# Volume per atom, density and band gap across a set of crystals that contain copper

Using PBE+D3 in SIESTA, volume per atom, density and band gap were calculated for 8 crystals that contain copper, and the table gives the results. The mean atomic mass needs no calculation of the crystal, since the formula fixes it.

| crystal | volume per atom (Å³) | density (g/cm³) | mean atomic mass (u) | band gap (eV) |
|---|---|---|---|---|
| AlCuO2 (P6_3/mmc) | 10.059 | 5.1 | 30.6 | 1.9 |
| CaCu2O2 (I4_1/amd) | 13.048 | 5.1 | 39.8 | 1.4 |
| GaCuO2 (P6_3/mmc) | 11.227 | 6.1 | 41.3 | 0.8 |
| InCuO2 (P6_3/mmc) | 14.152 | 6.2 | 52.6 | 0.2 |
| ZnCu2GeSe4 (I-42m) | 22.129 | 5.4 | 72.6 | 0.0 |
| ZnCu2GeTe4 (I-42m) | 27.409 | 5.9 | 96.9 | 0.0 |
| CuAuIBr (P3m1) | 25.375 | 7.6 | 116.8 | 0.0 |
| Cs2InCuI6 (Fm-3m) | 40.445 | 4.9 | 120.6 | 0.0 |

In most cases, the mean atomic mass is higher where the volume per atom is larger. CaCu2O2 runs against this: its volume per atom is larger than that of GaCuO2 (13.048 Å³ against 11.227 Å³), yet its mean atomic mass, 39.8 u, is lower than the 41.3 u of GaCuO2. Looking at the volume per atom alone, the range runs from 10.059 Å³ for AlCuO2 to 40.445 Å³ for Cs2InCuI6.

Measured band gaps are usually larger than those calculated with PBE+D3.